**Calculated minimum direct gaps for a set of crystals that contain aluminium**

Calculations with SIESTA 5.4.2 at the PBE+D3 level supply the minimum direct gaps of the 11 crystals that contain aluminium assembled in the table. The crystal structures used here had previously been relaxed with PBEsol. Only the mean atomic mass is independent of the calculations, being determined by the formula alone.

```json
[
  {"crystal": "Al2GaN3", "structure": "Cmc2_1", "mean atomic mass (u)": 27.6, "minimum direct gap (eV)": 3.5},
  {"crystal": "AlInO3", "structure": "R3c", "mean atomic mass (u)": 38.0, "minimum direct gap (eV)": 2.5},
  {"crystal": "Al5C3N", "structure": "P6_3/mmc", "mean atomic mass (u)": 20.5, "minimum direct gap (eV)": 2.1},
  {"crystal": "AlGa2P3", "structure": "I-4m2", "mean atomic mass (u)": 43.2, "minimum direct gap (eV)": 1.8},
  {"crystal": "Al3InAs2P2", "structure": "C2", "mean atomic mass (u)": 50.9, "minimum direct gap (eV)": 1.6},
  {"crystal": "Al3In2As5", "structure": "C2", "mean atomic mass (u)": 68.5, "minimum direct gap (eV)": 1.2},
  {"crystal": "InAlN2", "structure": "P3m1", "mean atomic mass (u)": 42.5, "minimum direct gap (eV)": 1.1},
  {"crystal": "Al3Ga2InAs6", "structure": "Pm", "mean atomic mass (u)": 65.4, "minimum direct gap (eV)": 0.9},
  {"crystal": "GaAlAs2", "structure": "P3m1", "mean atomic mass (u)": 61.6, "minimum direct gap (eV)": 0.9},
  {"crystal": "Al2In3As5", "structure": "Imm2", "mean atomic mass (u)": 77.3, "minimum direct gap (eV)": 0.6},
  {"crystal": "AlGaSbAs", "structure": "Pmm2", "mean atomic mass (u)": 73.3, "minimum direct gap (eV)": 0.4}
]
```

Of the crystals in the table, Al2GaN3 has the largest minimum direct gap, at 3.5 eV, while AlGaSbAs has the smallest, at 0.4 eV. The data suggest that the minimum direct gap is generally smaller in crystals whose mean atomic mass is higher.

One pair that goes against it is Al3InAs2P2 and InAlN2. Although Al3InAs2P2 has the higher mean atomic mass, 50.9 u compared with 42.5 u, its minimum direct gap of 1.6 eV is larger than the 1.1 eV of InAlN2. The comparison of Al3In2As5 with GaAlAs2 also breaks the pattern: with 68.5 u against 61.6 u, Al3In2As5 has the higher mean atomic mass of the two, while its minimum direct gap (1.2 eV) is larger than that of GaAlAs2 (0.9 eV). Averaged over the 6 crystals that contain arsenic, the minimum direct gap is 0.9 eV, while the other crystals average 2.2 eV.